Films that contain strontium: surface energy and band gap

The table lists the surface energy and band gap of 10 films that contain strontium. All values were calculated with PBEsol in VASP 6.6.1.

```
crystal	crystal structure	film	surface energy (J/m²)	band gap (eV)
SrBi3(111)	Cu3Au type	5.8 Å	0.5	0.0
SrAs(10-10)	P-62m	21.4 Å	0.9	0.0
Rb5Sr2Bi3(100)	I4/mmm	8.8 Å	0.3	0.0
SrIn3(0001)	P6_3/mmc	10.0 Å	0.6	0.0
SrB6(110)	Pm-3m	11.8 Å	3.1	0.0
Sr4Sb2O(100)	I4/mmm	12.3 Å	0.8	0.0
SrAl2Ga2(010)	C2/m	8.8 Å	0.9	0.0
Sr3AlN3(0001)	P6_3/m	13.3 Å	0.6	0.6
Sr5TeSe4(100)	I4/m	9.9 Å	0.5	2.0
SrCa3O4(11-20)	R-3m	3.4 Å	1.1	2.3
```

The band gap shows no clear trend with the surface energy. Of all entries, SrB6(110) has the highest surface energy (3.1 J/m²). Rb5Sr2Bi3(100) has the lowest (0.3 J/m²).